For this table I ran VASP with PW91 on 12 films with (010) faces and took their work function and density of states near the Fermi level from the output. Before these calculations I had relaxed the crystal structures with PBE.

```
crystal          crystal structure                     film  work function (eV)  DOS within 0.2 eV of the Fermi level (states/eV per atom)
ZnGa8Pt(010)                     –  12 Å, Ga at the surface                4.06                                                        0.4
TiAlAs(010)                   Fdd2                   11.1 Å                3.87                                                        0.7
ZnAl4Ga4Pt(010)                  –  12 Å, Al at the surface                3.95                                                        0.4
WP2(010)                    Cmc2_1                   11.2 Å                4.94                                                        0.4
Ni2SiGe(010)                P2_1/m                    6.8 Å                4.65                                                        0.4
ZnGa4PtSi4(010)                  –  12 Å, Si at the surface                4.54                                                        0.4
W3Mo2(010)                    Fmmm                    6.7 Å                4.85                                                        1.0
TaNbAsP(010)                  Imm2                    6.9 Å                4.76                                                        0.5
NiPtGe2(010)                Pmn2_1                   16.7 Å                4.67                                                        0.4
In4Sn(010)                    C2/m                    7.1 Å                4.04                                                        0.6
Ru2SbP(010)                 Pmn2_1                   19.4 Å                4.41                                                        0.7
VMoGe4(010)                 P2_1/m                    6.9 Å                4.55                                                        0.8
```

I get the largest work function for WP2(010) (4.94 eV) and the smallest work function for TiAlAs(010) (3.87 eV). I can't find any clear relation between density of states near the Fermi level and work function in this table. Split by whether they contain phosphorus, the crystals give mean work functions of 4.70 eV (those 3) and 4.35 eV (the rest).